### Films that contain lead with their calculated minimum direct gap, ionisation energy and electron affinity

For each of 12 films that contain lead, the table shows the minimum direct gap, ionisation energy and electron affinity. These figures were computed with LDA, using SIESTA. The structures come from an earlier relaxation with PBEsol.

<table>
<tr><th>crystal</th><th>crystal structure</th><th>film</th><th>minimum direct gap (eV)</th><th>ionisation energy (eV)</th><th>electron affinity (eV)</th></tr>
<tr><td>CdPb2SeS2(10-10)</td><td>P-3m1</td><td>3.6 Å</td><td>0.8</td><td>4.57</td><td>4.2</td></tr>
<tr><td>Ba2PbO4(001)</td><td>I4/mmm</td><td>6.6 Å</td><td>1.9</td><td>3.55</td><td>1.8</td></tr>
<tr><td>Pb2SeS(110)</td><td>P4/mmm</td><td>12.0 Å</td><td>1.0</td><td>4.66</td><td>3.7</td></tr>
<tr><td>Pb5Te2S3(11-20)</td><td>R-3m</td><td>8.6 Å</td><td>1.1</td><td>4.76</td><td>3.8</td></tr>
<tr><td>SnPbSeS(11-20)</td><td>R3m</td><td>8.4 Å</td><td>1.0</td><td>4.59</td><td>3.7</td></tr>
<tr><td>WPbS4(001)</td><td>I4_1/a</td><td>11.6 Å</td><td>0.8</td><td>6.08</td><td>5.3</td></tr>
<tr><td>CsPbBr3(010)</td><td>Pnma</td><td>4.5 Å</td><td>3.8</td><td>6.30</td><td>2.5</td></tr>
<tr><td>PbTe(001)</td><td>rock salt</td><td>12.9 Å</td><td>1.0</td><td>4.77</td><td>3.7</td></tr>
<tr><td>Pb5SeS4(010)</td><td>Immm</td><td>5.9 Å</td><td>1.4</td><td>4.60</td><td>3.2</td></tr>
<tr><td>Pb2TeS(11-20)</td><td>R-3m</td><td>8.7 Å</td><td>1.1</td><td>4.84</td><td>3.8</td></tr>
<tr><td>HfPbO3(001)</td><td>Pnma</td><td>5.8 Å</td><td>3.6</td><td>5.56</td><td>2.0</td></tr>
<tr><td>Sn4PbSe5(100)</td><td>I4/mmm</td><td>8.5 Å</td><td>0.8</td><td>4.71</td><td>4.0</td></tr>
</table>

Crystals with a larger electron affinity tend to have a smaller minimum direct gap. Pb5Te2S3(11-20) and Pb2SeS(110) go against this. Although Pb5Te2S3(11-20) has the larger electron affinity of the two (3.8 eV and 3.7 eV), its minimum direct gap of 1.1 eV is larger than the 1.0 eV of Pb2SeS(110). Pb2TeS(11-20) and SnPbSeS(11-20) form a further exception. For Pb2TeS(11-20) the electron affinity is 3.8 eV and for SnPbSeS(11-20) it is 3.7 eV, so Pb2TeS(11-20) has the larger electron affinity. Even so, the minimum direct gap of Pb2TeS(11-20), 1.1 eV, is larger than that of SnPbSeS(11-20), 1.0 eV. Crystals that contain sulfur, 7 in all, average 4.0 eV in electron affinity, against 2.8 eV for the rest. The electron affinity is largest for WPbS4(001), at 5.3 eV, and smallest for Ba2PbO4(001), at 1.8 eV.